# Crystals of space group R-3m that contain palladium and their elastic constant C11, transverse speed of sound and Young's modulus

The calculations used MACE-MPA-0 in MACE and cover 13 crystals of space group R-3m that contain palladium. For each, the table gives the elastic constant C11, transverse speed of sound and Young's modulus.

```
crystal    C11 (GPa)  transverse speed of sound (km/s)  Young's modulus (GPa)
FePd             271                             2.589                 170.10
Co3Pd            334                             3.148                 244.86
Co4Ag3Pd         264                             2.424                 150.63
FePd4            242                             2.273                 147.95
Co2NiPd          326                             2.836                 202.80
Ni4Pd            342                             3.044                 229.82
Hf2Al3Pd         250                             3.035                 201.93
Fe4Pd            274                             2.711                 167.65
Co4AgPd3         281                             2.658                 185.55
PdPt3            329                             1.743                 155.08
Zn2PdPtO4        148                             2.241                 115.22
Ni3Pd            335                             2.999                 226.46
CsPd2O3           93                             1.829                  50.21
```

The highest transverse speed of sound in the table belongs to Co3Pd, at 3.148 km/s, and the lowest transverse speed of sound to PdPt3, at 1.743 km/s. On the whole, the Young's modulus and the transverse speed of sound rise together, with a higher Young's modulus mostly matching a higher transverse speed of sound. PdPt3 and FePd4 run against this tendency. PdPt3 has the higher Young's modulus of the two (155.08 GPa against 147.95 GPa), yet its transverse speed of sound is lower (1.743 km/s against 2.273 km/s).